## Comparing effective hole mass, effective electron mass and maximum zone-centre phonon frequency without LO shift among crystals of space group R3m

For 6 crystals of space group R3m, the effective hole mass, effective electron mass and maximum zone-centre phonon frequency without LO shift were computed with vdW-DF-cx. The program used was SIESTA. The table summarises the results. The mean atomic mass is included for comparison. It is fixed by the formula and is not a computed result.

```
crystal     hole mass (mₑ)  mean atomic mass (u)  electron mass (mₑ)  max. phonon at Γ, no LO shift (cm⁻¹)
ScInN2               0.903                    47                0.20                                 582.6
MgZn4Se2S3           0.368                    54                0.15                                 365.0
AlInAs2              0.097                    73                0.04                                 349.1
MgHgS2               0.275                    72                0.11                                 338.3
GaInS2               0.283                    62                0.15                                 327.3
InAlSb2              0.063                    96                0.03                                 309.5
```

Among these crystals, the maximum zone-centre phonon frequency without LO shift is highest for ScInN2 and lowest for InAlSb2, with values of 582.6 cm⁻¹ and 309.5 cm⁻¹ respectively. Broadly speaking, the maximum zone-centre phonon frequency without LO shift increases with the effective hole mass in this set, so that a larger effective hole mass generally means a higher maximum zone-centre phonon frequency without LO shift. The tendency does not hold for every pair. Compare GaInS2 and AlInAs2: GaInS2 has the larger effective hole mass (0.283 mₑ against 0.097 mₑ), while its maximum zone-centre phonon frequency without LO shift is lower (327.3 cm⁻¹ against 349.1 cm⁻¹).